For 8 films with (11-20) faces, the minimum direct gap, electron affinity and ionisation energy were calculated with VASP at the RPBE level and are given in the table. Structural relaxation had been carried out beforehand with PBE.

| crystal | crystal structure | film | minimum direct gap (eV) | electron affinity (eV) | ionisation energy (eV) |
|---|---|---|---|---|---|
| BeGeAs2(11-20) | R3m | 7.7 Å | 0.66 | 4.57 | 4.9 |
| Ge3Sn(11-20) | R3m | 12.7 Å, H-capped | 0.27 | 4.05 | 4.3 |
| GeTe(11-20) | R3m | 12.7 Å | 0.76 | 3.97 | 4.7 |
| GeSn2C(11-20) | R3m | 7.9 Å | 0.37 | 3.90 | 4.1 |
| AlGa2N3(11-20) | P3m1 | 9.5 Å | 1.83 | 3.74 | 5.5 |
| GaInSbAs(11-20) | R3m | 4.4 Å | 1.50 | 3.62 | 5.0 |
| PbAs2O6(11-20) | P-31m | 5.0 Å | 3.48 | 3.38 | 6.7 |
| MgZnSeS(11-20) | P3m1 | 4.1 Å | 3.17 | 3.06 | 6.2 |

For most crystals in the table, a higher ionisation energy corresponds to a larger minimum direct gap. One exception is BeGeAs2(11-20). Its ionisation energy is higher than that of GeTe(11-20) (4.9 eV against 4.7 eV), but its minimum direct gap, 0.66 eV, is smaller than that of GeTe(11-20), 0.76 eV. The minimum direct gap is largest for PbAs2O6(11-20) (3.48 eV) and smallest for Ge3Sn(11-20) (0.27 eV). Separating the 4 crystals that contain germanium from the others gives mean minimum direct gaps of 0.52 eV and 2.50 eV, respectively.